Calculated density and mean nearest-neighbour distance of crystals that contain tellurium

Calculated values of density and mean nearest-neighbour distance are tabulated for 16 crystals that contain tellurium. The method is PBEsol and the unnamed program. The mean atomic mass needs no calculation beyond the formula itself.

\begin{tabular}{lrrr}
\hline
crystal & density (g/cm³) & mean atomic mass (u) & mean nearest-neighbour distance (Å) \\
\hline
Pb3Te2Se (I4/mmm) & 8.3 & 159.3 & 3.11 \\
Pb2TeS (Pmmn) & 8.1 & 143.5 & 2.99 \\
Te5Se3 (I4/mmm) & 6.6 & 109.4 & 2.96 \\
AgInTe2 (C2/m) & 7.6 & 119.5 & 2.94 \\
GeSb2Te2Se2 (R-3m) & 6.6 & 104.2 & 2.89 \\
HfTe (NiAs type) & 11.3 & 153.0 & 2.88 \\
MnTe (Cmcm) & 7.1 & 91.3 & 2.75 \\
GaInTe5 (I-4) & 6.2 & 117.5 & 2.74 \\
CuPbTe2 (P4/nmm) & 7.9 & 131.5 & 2.71 \\
Hg2TeSe (P3m1) & 8.0 & 151.9 & 2.70 \\
Mg4Zn3CdTe8 (R3m) & 4.7 & 89.2 & 2.69 \\
Cd3TeSe2 (Cmc2\_1) & 5.7 & 103.8 & 2.66 \\
Zn3CdTe4 (P-4m2) & 5.8 & 102.4 & 2.65 \\
Zn7HgTe2Se6 (Amm2) & 5.9 & 86.7 & 2.47 \\
Zn2TeS (R3m) & 5.1 & 72.6 & 2.40 \\
Be7HgTe2Se6 (Amm2) & 5.3 & 62.0 & 2.27 \\
\hline
\end{tabular}

- Of all the entries, Pb3Te2Se has the largest mean nearest-neighbour distance, at 3.11 Å. The smallest is that of Be7HgTe2Se6, at 2.27 Å.
- Where the mean atomic mass is higher, the mean nearest-neighbour distance is mostly larger too.
- The tendency does not hold for Hg2TeSe and Te5Se3. Although Hg2TeSe has the higher mean atomic mass of the two (151.9 u, 109.4 u), its mean nearest-neighbour distance of 2.70 Å is smaller than the 2.96 Å of Te5Se3.